Lattice parameter a, Poisson's ratio, bulk modulus and shear modulus of crystals with the rock-salt structure

Below are the lattice parameter a, Poisson's ratio, bulk modulus and shear modulus of 9 crystals with the rock-salt structure, all calculated in MACE at the MACE-MPA-0 level.

| crystal | a (Å) | Poisson's ratio | bulk modulus (GPa) | shear modulus (GPa) |
|---|---|---|---|---|
| PbTe | 6.5652 | 0.275 | 39 | 20 |
| NaBr | 6.0431 | 0.247 | 19 | 11 |
| LaSe | 6.1007 | 0.292 | 67 | 32 |
| EuO | 5.0834 | 0.239 | 98 | 62 |
| ZrC | 4.7292 | 0.224 | 277 | 188 |
| AsS | 5.3515 | 0.380 | 75 | 20 |
| YBi | 6.3495 | 0.254 | 52 | 30 |
| EuSe | 6.1224 | 0.228 | 45 | 30 |
| TaSi | 5.0733 | 0.153 | 114 | 103 |

The lattice parameter a mostly falls as the bulk modulus rises: a higher bulk modulus tends to come with a smaller lattice parameter a. YBi goes against this: its bulk modulus is higher than that of NaBr (52 GPa against 19 GPa), yet its lattice parameter a is larger (6.3495 Å against 6.0431 Å). The largest lattice parameter a belongs to PbTe (6.5652 Å), the smallest to ZrC (4.7292 Å).